# Films that contain boron: surface energy and mean nearest-neighbour distance

We take 18 films that contain boron and compare their surface energy and mean nearest-neighbour distance, calculated with PET-OMAD-S using UPET 0.3.1.

```json
[
  {"crystal": "LiBC5(010)", "crystal structure": "Amm2", "film": "3.8 Å", "surface energy (J/m²)": 3.715, "mean nearest-neighbour distance (Å)": 1.452},
  {"crystal": "Mo3B2(100)", "crystal structure": "P4/mbm", "film": "6.0 Å", "surface energy (J/m²)": 3.385, "mean nearest-neighbour distance (Å)": 2.098},
  {"crystal": "Re2B(101)", "crystal structure": "I4/mcm", "film": "7.0 Å", "surface energy (J/m²)": 3.369, "mean nearest-neighbour distance (Å)": 2.255},
  {"crystal": "TiB(001)", "crystal structure": "Pnma", "film": "6.8 Å", "surface energy (J/m²)": 3.107, "mean nearest-neighbour distance (Å)": 2.001},
  {"crystal": "MoB2(10-10)", "crystal structure": "P6_3/mmc", "film": "10.1 Å", "surface energy (J/m²)": 3.088, "mean nearest-neighbour distance (Å)": 1.905},
  {"crystal": "OsB2(100)", "crystal structure": "Pmmn", "film": "4.3 Å", "surface energy (J/m²)": 2.875, "mean nearest-neighbour distance (Å)": 1.865},
  {"crystal": "ScVB2(100)", "crystal structure": "Pmn2_1", "film": "9.2 Å", "surface energy (J/m²)": 2.735, "mean nearest-neighbour distance (Å)": 2.001},
  {"crystal": "MoB4(110)", "crystal structure": "Immm", "film": "7.6 Å", "surface energy (J/m²)": 2.293, "mean nearest-neighbour distance (Å)": 1.833},
  {"crystal": "BAs(110)", "crystal structure": "zinc blende", "film": "5.1 Å", "surface energy (J/m²)": 1.613, "mean nearest-neighbour distance (Å)": 2.029},
  {"crystal": "LaB6(111)", "crystal structure": "Pm-3m", "film": "7.2 Å", "surface energy (J/m²)": 1.555, "mean nearest-neighbour distance (Å)": 1.830},
  {"crystal": "B2CS(11-20)", "crystal structure": "R3m", "film": "7.2 Å", "surface energy (J/m²)": 1.235, "mean nearest-neighbour distance (Å)": 1.638},
  {"crystal": "Al3B2P5(100)", "crystal structure": "Imm2", "film": "5.4 Å", "surface energy (J/m²)": 1.115, "mean nearest-neighbour distance (Å)": 2.100},
  {"crystal": "AlBN2(11-20)", "crystal structure": "P3m1", "film": "8.6 Å", "surface energy (J/m²)": 0.991, "mean nearest-neighbour distance (Å)": 1.593},
  {"crystal": "AlBP2(11-20)", "crystal structure": "P3m1", "film": "10.5 Å", "surface energy (J/m²)": 0.701, "mean nearest-neighbour distance (Å)": 2.052},
  {"crystal": "GaBP2(11-20)", "crystal structure": "P3m1", "film": "3.5 Å", "surface energy (J/m²)": 0.622, "mean nearest-neighbour distance (Å)": 1.962},
  {"crystal": "Al3BAs4(11-20)", "crystal structure": "R3m", "film": "3.8 Å", "surface energy (J/m²)": 0.551, "mean nearest-neighbour distance (Å)": 2.253},
  {"crystal": "GaBSb2(11-20)", "crystal structure": "R3m", "film": "8.0 Å", "surface energy (J/m²)": 0.524, "mean nearest-neighbour distance (Å)": 2.345},
  {"crystal": "BN(10-10)", "crystal structure": "wurtzite", "film": "6.6 Å", "surface energy (J/m²)": 0.292, "mean nearest-neighbour distance (Å)": 1.417}
]
```

Looking at mean nearest-neighbour distance, the range runs from 1.417 Å for BN(10-10) up to 2.345 Å for GaBSb2(11-20). Plot mean nearest-neighbour distance against surface energy for this set and you get a scatter without an obvious trend.